# Computed change in volume per atom, distance to the site's neighbours and maximum gap near the Fermi level across point defects in crystals that contain gallium

The table below lists the calculated change in volume per atom, distance to the site's neighbours and maximum gap near the Fermi level of 7 point defects in crystals that contain gallium. All values were obtained with PBE+D3(BJ) in GPAW 26.7.0.

| crystal | crystal structure | defect | change in volume (%) | mean distance to neighbours (Å) | max. gap near the Fermi level (eV) |
|---|---|---|---|---|---|
| Ga4TeSe3 | P3m1 | S-doped, cell of 32 atoms | −0.68 | 2.407 | 0.6 |
| Ga2SeS | P3m1 | Cd-doped, cell of 32 atoms | 0.05 | 2.518 | 0.7 |
| GaIn3Te2Se2 | P3m1 | 12.5% I | 0.71 | 2.975 | 0.3 |
| GaInSe2 | P-6m2 | Mg-doped, cell of 32 atoms | 0.29 | 2.566 | 0.3 |
| GaInTeSe | R3m | 25% I, −1.5% biaxial strain in the (0001) plane | 0.21 | 2.848 | 0.5 |
| GaAlP2 | R3m | Ge-doped, +4.5% biaxial strain in the (0001) plane, cell of 28 atoms | −0.03 | 2.483 | 0.7 |
| Ga3InSe2S2 | P3m1 | As-doped, cell of 32 atoms | −0.46 | 2.415 | 0.2 |

The distance to the site's neighbours ranges from 2.407 Å for S-doped Ga4TeSe3 to 2.975 Å for GaIn3Te2Se2 with 12.5% I. When the crystals are compared pairwise, the one with the larger distance to the site's neighbours mostly has the larger change in volume per atom too. Against this trend, GaInTeSe with 25% I has a larger distance to the site's neighbours than Mg-doped GaInSe2 (2.848 Å versus 2.566 Å), and still the change in volume per atom of GaInTeSe with 25% I is smaller: 0.21 % against 0.29 %. The 3 crystals that contain tellurium have a mean distance to the site's neighbours of 2.743 Å, the others one of 2.495 Å.